The table lists electronic permittivity, mean nearest-neighbour distance and static permittivity for 6 crystals of space group C2/m, calculated with PBEsol in VASP 6.6.1.

```
crystal    electronic relative permittivity  mean nearest-neighbour distance (Å)  static relative permittivity
Lu2Si2O7                              3.319                                1.734                          8.94
CaMgSe2                               4.944                                2.674                          9.56
LaScO3                                4.132                                2.100                         13.08
Mg2ZnCdO4                             4.369                                2.107                         20.53
Sr2HfSnO6                             4.266                                2.148                         22.51
Y2ScInN4                              9.529                                2.331                         48.88
```

The table shows a tendency toward a larger mean nearest-neighbour distance in crystals with a higher electronic permittivity. One exception: Mg2ZnCdO4, with electronic permittivity 4.369, has a mean nearest-neighbour distance of 2.107 Å, while Sr2HfSnO6, with electronic permittivity 4.266, has 2.148 Å. So Mg2ZnCdO4 has the higher electronic permittivity but its mean nearest-neighbour distance is smaller. Mean nearest-neighbour distance ranges from 1.734 Å for Lu2Si2O7 to 2.674 Å for CaMgSe2.